## Longitudinal speed of sound, band gap, Poisson's ratio and static permittivity of crystals of space group I-4m2

Below are 6 crystals of space group I-4m2. For each, longitudinal speed of sound, band gap, Poisson's ratio and static permittivity were calculated with PBE, using VASP.

```
crystal	longitudinal speed of sound (km/s)	band gap (eV)	Poisson's ratio	static relative permittivity
Mg3Se2S	5.0	2.7	0.34	7
Mg5Te2SeS2	4.5	1.9	0.34	8
YTaSi2O8	7.7	3.3	0.30	13
ScNbSi2O8	9.0	2.9	0.29	16
TaNbB2O8	8.5	2.9	0.26	17
HfTiSiGeO8	7.6	2.7	0.31	26
```

Sorted by longitudinal speed of sound, the crystals show a mostly rising band gap. A crystal with a higher longitudinal speed of sound usually has a larger band gap. ScNbSi2O8 does not follow this. Its longitudinal speed of sound is higher than that of YTaSi2O8, 9.0 km/s against 7.7 km/s. Yet its band gap is smaller: 2.9 eV against 3.3 eV. The band gap is largest for YTaSi2O8 (3.3 eV) and smallest for Mg5Te2SeS2 (1.9 eV). 3 crystals contain silicon. Their mean band gap is 3.0 eV. For the others it is 2.5 eV.